This table covers volume per atom and density for 9 crystals that contain platinum. The numbers come from calculations. They were run in UPET with PET-OMat-S. The mean atomic mass comes straight from the chemical formula. It is not part of the calculations.

| crystal | mean atomic mass (u) | volume per atom (Å³) | density (g/cm³) |
|---|---|---|---|
| FeCo2Pt (Heusler) | 92 | 12.602 | 12.1 |
| ZnPt3O6 (Cmmm) | 75 | 11.582 | 10.7 |
| Fe2CoNi4Pt (Pmmm) | 75 | 11.713 | 10.6 |
| Al2GaPt2 (P3m1) | 103 | 16.460 | 10.4 |
| Al2Ni2PtRu (P4mm) | 78 | 12.928 | 10.0 |
| Zr4Hf2Ni3Pt3Ge6 (P-4m2) | 107 | 18.381 | 9.6 |
| Zr4Pd3PtGe4 (Pm) | 97 | 17.395 | 9.3 |
| Zr4Pd3PtSiGe3 (Pm) | 94 | 17.194 | 9.1 |
| PdPtTe2 (Pmmm) | 139 | 27.426 | 8.4 |

FeCo2Pt has the highest density in the table, at 12.1 g/cm³. PdPtTe2 has the lowest, at 8.4 g/cm³. A larger volume per atom mostly goes with a lower density. The link is not strict.

Zr4Hf2Ni3Pt3Ge6 and Zr4Pd3PtSiGe3 break this trend. Zr4Hf2Ni3Pt3Ge6 has the larger volume per atom of the two, 18.381 Å³ against 17.194 Å³. Yet its density is higher: 9.6 g/cm³ against 9.1 g/cm³. Compare Zr4Hf2Ni3Pt3Ge6 with Zr4Pd3PtSiGe3. The volume per atom is larger for Zr4Hf2Ni3Pt3Ge6. Its density is higher all the same. This comes from heavier atoms: 107 u on average, versus 94 u. Density is mean atomic mass over volume per atom, so nothing else is needed to explain it. Consider the crystals that contain palladium. There are 3 of them. On average their density is 8.9 g/cm³, against 10.6 g/cm³ for the others.